### Calculated elastic constant C11 and Poisson's ratio of crystals that contain zirconium

This brief records the elastic constant C11 and Poisson's ratio calculated for 13 crystals that contain zirconium. All values came from PET-OMat-S+D3(BJ) calculations run in UPET.

```
crystal                C11 (GPa)  Poisson's ratio
ZrO2 (P4_2/nmc)           364.68           0.3178
ZrTiCo2P2 (P-4m2)         329.23           0.2646
ZrTiCo2As2 (P-4m2)        286.94           0.2573
ZrTiCo2Sb2 (P-4m2)        254.86           0.2641
ZrPtGe (half-Heusler)     226.98           0.3343
ZrTiCo2Bi2 (P-4m2)        222.90           0.2790
ZrHfSnS6 (P3m1)           137.47           0.2330
ZrHfS4 (P3m1)             133.69           0.2405
Zr2HfSeS5 (P3m1)          129.23           0.2220
ZrVSnS6 (P3m1)            120.04           0.2419
Zr3Ge3N8 (R3)             118.47           0.1391
Zr3HfSe8 (P-3m1)          114.42           0.2140
ZrPI (P3m1)                80.73           0.2231
```

The Poisson's ratio mostly rose with the elastic constant C11 across the table. ZrTiCo2P2 (elastic constant C11 329.23 GPa, Poisson's ratio 0.2646) and ZrPtGe (elastic constant C11 226.98 GPa, Poisson's ratio 0.3343) did not fit: the crystal with the higher elastic constant C11 had the lower Poisson's ratio. Some of the crystals here exist only on paper, and the calculations did not indicate which of them can be made.